## Table of electronic permittivity and volume per atom for crystals that contain bismuth

The electronic permittivity and volume per atom in this table were calculated for 8 crystals that contain bismuth with PBE. The calculations were run in VASP.

| crystal | electronic relative permittivity | volume per atom (Å³) |
|---|---|---|
| ZrCoBi (half-Heusler) | 20.9 | 20.1 |
| CaBi2O4 (R3m) | 5.7 | 17.8 |
| CaBi2O4 (Imma) | 6.1 | 17.5 |
| ScBiSO2 (I4mm) | 9.3 | 16.2 |
| CaBi2O4 (Cmcm) | 7.2 | 16.0 |
| NaHf2BiO6 (P4mm) | 4.8 | 14.3 |
| ScGa2BiO6 (R3) | 5.6 | 11.8 |
| Li2BiAsO6 (R3) | 4.5 | 11.5 |

- Of all entries, Li2BiAsO6 has the lowest electronic permittivity at 4.5, and ZrCoBi the highest at 20.9.
- The electronic permittivity and the volume per atom tend to rise together: a higher electronic permittivity usually comes with a larger volume per atom.
- Not every pair follows the pattern. For ScBiSO2 and CaBi2O4 (R3m), the electronic permittivities are 9.3 and 5.7, so ScBiSO2 has the higher electronic permittivity, yet the volumes per atom are 16.2 Å³ and 17.8 Å³, and the volume per atom of ScBiSO2 is the smaller one.

Volumes from PBE tend to be a little larger than measured, which makes the densities slightly too low. These results do not establish that every crystal listed can be made. Some of them are known only from calculations.